**Computed values: formation energy, mean nearest-neighbour distance and density of crystals that contain titanium**

In this example, VASP and PBE were used to calculate the formation energy, mean nearest-neighbour distance and density for 12 crystals that contain titanium, and the results are collected in the table below. Strictly speaking, the mean atomic mass is not a result of these calculations but a value that follows from the formula.

| crystal | mean atomic mass (u) | formation energy (eV/atom) | mean nearest-neighbour distance (Å) | density (g/cm³) |
|---|---|---|---|---|
| HfTiO4 (Cmmm) | 48.39 | -3.26 | 2.0024 | 6.88 |
| ZrHfTiGeO8 (Pmmm) | 43.18 | -2.85 | 1.9836 | 6.19 |
| ZrHfTiPb3O9 (Cm) | 72.21 | -2.46 | 2.0830 | 8.48 |
| HfTi2N3 (P2/m) | 52.71 | -1.72 | 2.1591 | 8.43 |
| ZrHfTi4N6 (P3m1) | 45.44 | -1.71 | 2.1654 | 7.26 |
| Ti5CN4 (R-3m) | 30.74 | -1.58 | 2.1257 | 5.26 |
| HfTiN2 (R3m) | 63.59 | -1.44 | 2.0362 | 7.84 |
| BaTiSe3 (Amm2) | 84.42 | -1.42 | 2.6315 | 5.23 |
| TiTaNbC3 (I4mm) | 59.63 | -0.76 | 2.1784 | 9.06 |
| HfTiSi2 (Pmmn) | 70.63 | -0.50 | 2.6221 | 7.16 |
| Zr2Ti2Al3Ga (P2/m) | 53.61 | -0.41 | 2.9120 | 5.01 |
| TiSb2 (I4/mcm) | 97.13 | -0.39 | 2.9032 | 7.38 |

Among these crystals, TiSb2 has the highest formation energy (-0.39 eV/atom). The lowest value, -3.26 eV/atom, is found for HfTiO4. As a general pattern, the formation energy tends to be higher where the mean nearest-neighbour distance is larger. Some crystals may not follow it. Looking closely, HfTi2N3 and HfTiN2 do not fit the pattern. The mean nearest-neighbour distance is 2.1591 Å for HfTi2N3 and 2.0362 Å for HfTiN2, while the formation energy is -1.72 eV/atom for HfTi2N3 and -1.44 eV/atom for HfTiN2, so the formation energy of HfTi2N3 is lower. Here is another way to group the data. Taking only the 3 crystals that contain oxygen, the mean formation energy is -2.86 eV/atom. All the others give -1.10 eV/atom. Keep in mind that volumes from PBE usually come out slightly larger than measured, which makes the densities slightly too low.